# Mean nearest-neighbour distance and density across crystals that contain oxygen

We calculate the mean nearest-neighbour distance and density of 11 crystals that contain oxygen with rev-vdW-DF2, running VASP 6.6.1, and collect the results in this table. We derive the mean atomic mass from the chemical formula, not from the calculations.

| crystal | structure | mean atomic mass (u) | mean nearest-neighbour distance (Å) | density (g/cm³) |
|---|---|---|---|---|
| In2TeO3 | Pma2 | 67.54 | 2.10 | 5.25 |
| BaPb2C2O6F2 | R-3m | 54.60 | 1.71 | 6.50 |
| GeO | Pnma | 44.31 | 1.94 | 4.57 |
| Zn3Sn5O8 | P4mm | 57.36 | 2.15 | 5.51 |
| ZrWMoO8 | P3m1 | 45.36 | 1.80 | 4.63 |
| La4Sn3PbO4 | I4mm | 98.58 | 2.64 | 6.99 |
| Mg2ZnSnO5 | P3m1 | 34.74 | 2.02 | 4.83 |
| TaSn2SbO6 | Pmm2 | 63.61 | 2.04 | 6.63 |
| VPbCO | P3m1 | 71.54 | 1.97 | 7.50 |
| CoO2 | Fmmm | 30.31 | 1.79 | 4.05 |
| SnPbO2 | Pmm2 | 89.48 | 2.25 | 7.74 |

At 7.74 g/cm³, the density of SnPbO2 is the highest in the table. CoO2 sits at the other end with 4.05 g/cm³. In most cases, a crystal whose mean atomic mass is higher also has a higher density.

Compare In2TeO3 with BaPb2C2O6F2: In2TeO3 has a higher mean atomic mass (67.54 u against 54.60 u), and still its density is lower (5.25 g/cm³ against 6.50 g/cm³). More room per atom explains why In2TeO3 falls below BaPb2C2O6F2 in density even with heavier atoms: the volume per atom is 21.358 Å³ for In2TeO3 and 13.943 Å³ for BaPb2C2O6F2. The mean density is 7.18 g/cm³ among the 4 crystals that contain lead and 5.07 g/cm³ among the others. Calculations of this kind cannot tell whether every crystal here can be made. Some of them exist only on paper.